## Crystals of space group P3m1: mean nearest-neighbour distance and band gap

This table gathers the mean nearest-neighbour distance and band gap of 9 crystals of space group P3m1, all computed at the LDA level with SIESTA.

```
crystal      mean nearest-neighbour distance (Å)  band gap (eV)
Al5InN6                                     1.89           1.73
Hf3Ta3Ge2C4                                 2.14           0.00
SiGe2Sn3C2                                  2.20           0.00
HfTiSO                                      2.29           0.00
MgZn2CdS4                                   2.36           1.80
Al6SbAs5                                    2.46           0.55
CoCuRhIr                                    2.53           0.00
Cd6Se5S                                     2.57           0.65
Mg3Zn3Te5Se                                 2.64           1.01
```

Knowing the mean nearest-neighbour distance of one of these crystals says little about its band gap.